Calculated volume per atom and bulk modulus of crystals that contain scandium

We calculated the volume per atom and bulk modulus of 15 crystals that contain scandium with SevenNet-l3i5, using SevenNet 0.13.0. The values are collected below.

```
crystal,structure,volume per atom (Å³),bulk modulus (GPa)
LiScNbS4,P2/m,19.54,41
ScCd,CsCl type,22.32,61
Sc3InC,Pm-3m,18.93,88
MgSc6CdC2,Fm-3m,19.18,91
ScVZn2,P4/mmm,16.14,108
Sc2ZrSiO7,Cm,13.52,115
ScRuBi2O6,R3,13.36,116
Sc3GaO6,R-3,12.00,142
ScGa3Cu4O8,P-3m1,11.77,151
YSc4Al2InN8,Pm,11.48,152
Y2ScAlN4,I4/mmm,12.81,182
YSc6GaN8,Pm,11.81,187
Sc5InN6,C2/m,11.77,190
YSc4AlN6,C2/m,11.65,190
Sc4Al3GaIn2N10,Cm,10.76,203
```

Sorting by volume per atom roughly reverses the order by bulk modulus: a larger volume per atom mostly goes with a lower bulk modulus. Sc5InN6 goes against this tendency. Its volume per atom is larger than that of YSc4Al2InN8 (11.77 Å³ against 11.48 Å³), yet its bulk modulus is higher (190 GPa against 152 GPa). Averaged over the 6 crystals that contain nitrogen, the bulk modulus is 184 GPa. For the rest it is 101 GPa.